# Mean nearest-neighbour distance, Young's modulus and elastic constant C12 of crystals of four elements

For 13 crystals of four elements, mean nearest-neighbour distance, Young's modulus and elastic constant C12 were calculated with PET-MAD-S 1.6 using UPET and are tabulated below.

| crystal | mean nearest-neighbour distance (Å) | Young's modulus (GPa) | C12 (GPa) |
|---|---|---|---|
| ScAl2InN4 (I-4) | 1.961 | 208 | 140 |
| Al2GaP2N (P3m1) | 2.151 | 145 | 54 |
| ZrHfTi2N4 (I-4m2) | 2.172 | 352 | 90 |
| Zn6BeHgS8 (P3m1) | 2.302 | 83 | 54 |
| LiCuBrCl (P3m1) | 2.380 | 27 | 35 |
| Cs2NaBiF6 (P4/mmm) | 2.395 | 54 | 21 |
| Al3GaInAs5 (R3m) | 2.470 | 92 | 40 |
| Al3Ga2SbAs4 (R3m) | 2.473 | 95 | 38 |
| MgZn2AsP (P3m1) | 2.521 | 83 | 55 |
| Ti4PdPt3Ge4 (P-43m) | 2.566 | 163 | 114 |
| AlGaIn2Sb4 (R3m) | 2.705 | 59 | 29 |
| Ti12GaIn2Sn (P-6m2) | 2.884 | 129 | 107 |
| Ge2BiSb3Te8 (R3m) | 3.009 | 39 | 30 |

The highest elastic constant C12 belongs to ScAl2InN4, at 140 GPa. The lowest elastic constant C12 belongs to Cs2NaBiF6, at 21 GPa. Crystals with a higher Young's modulus mostly have a higher elastic constant C12. The trend does not hold for Al3Ga2SbAs4 and Zn6BeHgS8. Al3Ga2SbAs4 has the higher Young's modulus, 95 GPa against 83 GPa, but its elastic constant C12 is lower, 38 GPa against 54 GPa.